The following table gives the density and mean nearest-neighbour distance of 10 crystals that contain germanium. The values are results of SevenNet-l3i5 calculations carried out in SevenNet.

```
crystal     structure  density (g/cm³)  mean nearest-neighbour distance (Å)
SiGeO4         P6_3mc            2.381                                 1.63
Ge2CO6           C222            3.481                                 1.55
SiGe             Iba2            4.171                                 2.39
CuGeO2         P4/nmm            4.760                                 2.06
ZnCu2GeSe4        I-4            5.349                                 2.43
Co2GeO4        spinel            5.672                                 1.89
Cd6SiGeO2        Imm2            7.000                                 2.45
ZrHfSiGe       Pmn2_1            8.488                                 2.65
NbWSi2Ge2        C2/m            8.828                                 2.67
W2MoSi3Ge3         Cm            9.697                                 2.64
```

On the whole, the density is higher where the mean nearest-neighbour distance is larger. An exception is SiGe: its mean nearest-neighbour distance is larger than that of Co2GeO4 (2.39 Å against 1.89 Å), yet its density is lower (4.171 g/cm³ against 5.672 g/cm³). Dividing the table by whether the crystals contain oxygen gives a mean density of 4.659 g/cm³ for the 5 that do and 7.307 g/cm³ for those that do not.